Calculations with RPBE in GPAW give the ionisation energy, electron affinity and minimum direct gap of the 10 films with (11-20) faces listed below. The geometries are those obtained by relaxing each crystal with PBEsol.

```
crystal            crystal structure    film  ionisation energy (eV)  electron affinity (eV)  minimum direct gap (eV)
LiTaO3(11-20)                    R3c  10.3 Å                   6.612                   3.251                     3.36
MgCd2O3(11-20)                  P3m1   6.9 Å                   5.524                   4.333                     1.26
GaBP2(11-20)                    P3m1   3.5 Å                   5.320                   4.004                     1.39
Zn3Te2Se(11-20)                 P3m1   8.4 Å                   5.219                   3.271                     1.95
In2SbP(11-20)                   P3m1   8.7 Å                   4.724                   3.509                     1.21
AlN(11-20)                  P6_3/mmc   9.9 Å                   4.540                   2.429                     2.11
Sn2PbTe2Se(11-20)               P3m1   8.8 Å                   4.411                   3.740                     0.78
Cu2AsBr(11-20)                  P3m1   5.3 Å                   4.233                   3.821                     0.59
Ca2IN(11-20)                    R-3m   3.8 Å                   3.170                   1.870                     1.30
K4ZnAs2(11-20)                  R-3m  14.2 Å                   2.780                   2.303                     0.48
```

Of all entries, LiTaO3(11-20) shows the largest minimum direct gap and K4ZnAs2(11-20) the smallest minimum direct gap. Crystals with a higher ionisation energy mostly have a larger minimum direct gap as well. MgCd2O3(11-20) and AlN(11-20) go against the tendency. With 5.524 eV against 4.540 eV, the ionisation energy of MgCd2O3(11-20) is higher, while its minimum direct gap, 1.26 eV, is smaller than that of AlN(11-20), 2.11 eV.